Copper vacancies in crystals that contain oxygen compared by maximum shift of a host atom, outward shift of the neighbours and defect formation energy

The table below lists the calculated maximum shift of a host atom, outward shift of the neighbours and defect formation energy of 8 copper vacancies in crystals that contain oxygen. All values were obtained with SevenNet-0 in SevenNet.

| crystal | crystal structure | defect | max. shift of a host atom (Å) | mean outward shift of neighbours (Å) | defect formation energy (eV) |
|---|---|---|---|---|---|
| Cu2O | Cmme | Cu vacancy (site 1 of 2), +2.4% biaxial strain in the (110) plane, cell of 23 atoms | 0.270 | -0.14 | -0.29 |
| CuBiSeO | P4/nmm | Cu vacancy, cell of 31 atoms | 0.070 | -0.04 | -0.31 |
| LaCuTeO | P4/nmm | Cu vacancy, cell of 31 atoms | 0.056 | -0.03 | -0.16 |
| Cu4O3 | I4_1/amd | Cu vacancy (2-fold site), cell of 27 atoms | 0.121 | 0.09 | 0.68 |
| BaYCu2O5 | P4/mmm | Cu vacancy, cell of 35 atoms | 0.238 | 0.15 | 1.83 |
| CuO | P4_2/mmc | Cu vacancy, cell of 31 atoms | 0.204 | 0.20 | 0.14 |
| LaCuO2 | R-3m | Cu vacancy, cell of 31 atoms | 0.229 | 0.23 | 1.08 |
| Na6CuAuO4 | Cmmm | Cu vacancy, cell of 47 atoms | 0.268 | 0.27 | 1.96 |

The defect formation energy and the outward shift of the neighbours tend to rise together: a higher defect formation energy usually comes with a larger outward shift of the neighbours. Not every pair follows the rule. For the Cu vacancy in Cu2O the defect formation energy is -0.29 eV and for the Cu vacancy in CuBiSeO it is -0.31 eV, yet the outward shift of the neighbours of the Cu vacancy in Cu2O (-0.14 Å) is smaller than that of the Cu vacancy in CuBiSeO (-0.04 Å). Among these crystals, the Cu vacancy in Na6CuAuO4 has the highest defect formation energy (1.96 eV), while the Cu vacancy in CuBiSeO has the lowest (-0.31 eV). All defects considered are neutral. Their energies are given for atoms exchanged with the pure elements.